Calculations with PBE in VASP 6.6.1 give the mean nearest-neighbour distance, formation energy and net spin moment per atom listed below for 11 crystals that contain iron.

```
crystal       structure  mean nearest-neighbour distance (Å)  formation energy (eV/atom)  net moment per atom (μB)
Fe13Co3          P4/mmm                                 2.46                       -0.03                     2.318
MnFeCo6          P4/mmm                                 2.50                        0.05                     1.744
Fe3Se2S           P-6m2                                 2.43                       -0.11                     1.131
ZrFe2       cubic Laves                                 2.63                       -0.29                     1.020
TaFeO4             Cmcm                                 1.88                       -2.00                     0.833
Fe3W3Ge2           Pmmm                                 2.62                        0.17                     0.732
AlFeBi2O6          Amm2                                 1.90                       -1.62                     0.500
LaFeBi2O6            R3                                 2.17                       -1.69                     0.500
KFe2Hg9          P6/mmm                                 2.92                        0.18                     0.473
Cr3FeSi4             R3                                 2.31                       -0.34                     0.347
Ti2FeNiSn2        P-4m2                                 2.59                       -0.31                     0.269
```

Crystals with a larger mean nearest-neighbour distance tend to have a higher formation energy as well. An exception is found in ZrFe2 and MnFeCo6: although the mean nearest-neighbour distance of ZrFe2 is larger (2.63 Å against 2.50 Å), its formation energy is lower than that of MnFeCo6 (-0.29 eV/atom against 0.05 eV/atom). The mean nearest-neighbour distance is largest for KFe2Hg9, at 2.92 Å, and smallest for TaFeO4, at 1.88 Å.